Listed below are 9 crystals that contain oxygen together with their elastic constant C33, volume per atom and longitudinal speed of sound, as calculated with SevenNet-0+D3(BJ) using SevenNet 0.13.0. The column with the mean atomic mass is derived from the formula and not from any calculation.

| crystal | structure | C33 (GPa) | volume per atom (Å³) | mean atomic mass (u) | longitudinal speed of sound (km/s) |
|---|---|---|---|---|---|
| Mg4ZnCdO6 | P-3m1 | 284.95 | 10.081 | 30.9 | 7.02 |
| Zn2GeSnO6 | R3 | 205.45 | 10.883 | 41.8 | 5.77 |
| NbCuO3 | R-3c | 226.50 | 11.250 | 40.9 | 6.79 |
| NaLiTa2O6 | R3 | 218.58 | 11.369 | 48.8 | 5.44 |
| MgZnSn2O6 | R3 | 199.33 | 11.570 | 42.3 | 6.09 |
| NaNbO3 | R3c | 175.41 | 12.236 | 32.8 | 6.18 |
| LiInO2 | P4_12_12 | 110.88 | 13.544 | 38.4 | 4.52 |
| NaZr2BiO6 | P4/mmm | 320.65 | 14.111 | 51.0 | 6.33 |
| KLaZr2O6 | P4/mmm | 331.57 | 14.354 | 45.6 | 7.13 |

Among these crystals, KLaZr2O6 has the highest elastic constant C33, at 331.57 GPa, and LiInO2 the lowest, at 110.88 GPa. Crystals with a higher longitudinal speed of sound tend to have a higher elastic constant C33 as well. The comparison of NaNbO3 with NaLiTa2O6 departs from the trend: the longitudinal speed of sound is 6.18 km/s for NaNbO3 and 5.44 km/s for NaLiTa2O6, but the elastic constant C33 is 175.41 GPa and 218.58 GPa, so NaNbO3 has the lower value. Calculations such as these cannot establish that every crystal here can be made, and some of the crystals exist only on paper.